For 9 sheets that contain sulfur, the minimum direct gap and ionisation energy were calculated with PBE0@PBE. The calculations were done in GPAW. The table shows the results. These calculations start from structures that had already been relaxed with rev-vdW-DF2.

| crystal | form | minimum direct gap (eV) | ionisation energy (eV) |
|---|---|---|---|
| SnPS3 | single layer | 3.306 | 6.49 |
| PtSnS4 | single layer | 3.226 | 7.09 |
| MoS2 | 2 layers | 3.045 | 6.08 |
| ZrSeS | 2 layers | 3.000 | 6.64 |
| WMoS4 | single layer | 2.999 | 6.39 |
| WS2 | 3 layers | 2.989 | 5.81 |
| W2SeS3 | 4 layers | 2.688 | 5.37 |
| GeS | 4 layers | 2.590 | 5.57 |
| GeSnSeS | single layer | 2.266 | 5.29 |

Among these crystals, the minimum direct gap is largest for SnPS3, with 3.306 eV. It is smallest for GeSnSeS, with 2.266 eV. In most cases, a higher ionisation energy goes with a larger minimum direct gap. One exception can be seen when PtSnS4 is compared with SnPS3. PtSnS4 has the higher ionisation energy, 7.09 eV against 6.49 eV. But its minimum direct gap is smaller, 3.226 eV against 3.306 eV. Of the crystals in the table, 3 contain selenium. Their mean minimum direct gap is 2.651 eV. The mean minimum direct gap of all others is 3.026 eV.